## Computed maximum zone-centre phonon frequency without LO shift, density of states near the Fermi level and minimum optical phonon frequency of crystals of two elements

For 9 crystals of two elements, the maximum zone-centre phonon frequency without LO shift, density of states near the Fermi level and minimum optical phonon frequency were computed with GPAW 26.7.0 using PW91. The values are collected in the table below.

```
crystal	structure	max. phonon at Γ, no LO shift (cm⁻¹)	DOS within 0.2 eV of the Fermi level (states/eV per atom)	min. optical phonon at Γ (cm⁻¹)
HfB2	P6/mmm	794.09	0.10	434
CoSi2	fluorite	326.60	0.35	320
Al2Pt	antifluorite	284.87	0.40	228
Fe3Ge	Cu3Au type	272.81	0.73	165
Ag3Pt	Cu3Au type	169.41	0.28	106
Hg2Pt	antifluorite	105.19	0.34	80
InC	P6_3/mmc	468.01	0.45	64
K3Ba	Fm-3m	79.06	1.20	56
CsK3	Fm-3m	63.19	0.93	46
```

At the upper end of the density of states near the Fermi level values stands K3Ba with 1.20 states/eV per atom. The lower end is held by HfB2, with 0.10 states/eV per atom. Crystals with a higher minimum optical phonon frequency tend to have a lower density of states near the Fermi level.

The tendency is not without exceptions. Thus CoSi2 has a higher minimum optical phonon frequency than Ag3Pt (320 cm⁻¹ against 106 cm⁻¹), yet its density of states near the Fermi level is higher: 0.35 states/eV per atom compared with 0.28 states/eV per atom. Another departure concerns Al2Pt, whose minimum optical phonon frequency of 228 cm⁻¹ is higher than the 80 cm⁻¹ of Hg2Pt. Even so, the density of states near the Fermi level of Al2Pt (0.40 states/eV per atom) is higher than that of Hg2Pt (0.34 states/eV per atom).